Volume per atom and density of states near the Fermi level, computed for crystals that contain vanadium

Below you'll find the volume per atom and density of states near the Fermi level of 9 crystals that contain vanadium. Everything was calculated in VASP at the AM05 level. The mean atomic mass follows directly from the chemical formula, so no calculation was needed for it.

| crystal | structure | volume per atom (Å³) | mean atomic mass (u) | DOS within 0.2 eV of the Fermi level (states/eV per atom) |
|---|---|---|---|---|
| VB2 | P6/mmm | 7.7 | 24.2 | 0.4 |
| ZrVC2 | R-3m | 10.6 | 41.5 | 0.4 |
| V3Si | Pm-3n | 12.6 | 45.2 | 1.5 |
| VNiSi | half-Heusler | 13.2 | 45.9 | 1.3 |
| V2Ga | I4/mmm | 13.4 | 57.2 | 0.9 |
| TaVSiC | R3m | 12.6 | 68.0 | 0.9 |
| VCoSe4 | Cmmm | 18.6 | 71.0 | 0.8 |
| V2Sn | I4/mmm | 15.3 | 73.5 | 0.7 |
| VIrRuGe | P4mm | 13.5 | 104.2 | 0.8 |

Of all the crystals listed, VCoSe4 comes out with the largest volume per atom, 18.6 Å³, while VB2 has the smallest, 7.7 Å³. Roughly speaking, crystals with a larger volume per atom tend to have a higher mean atomic mass too. VCoSe4 and VIrRuGe don't follow the trend. The volume per atom of VCoSe4 is 18.6 Å³, that of VIrRuGe 13.5 Å³, yet VCoSe4 has the lower mean atomic mass: 71.0 u against 104.2 u. If you only looked at volume per atom, you'd call V2Ga (13.4 Å³) and VIrRuGe (13.5 Å³) alike. Their mean atomic mass of 57.2 u and 104.2 u says otherwise.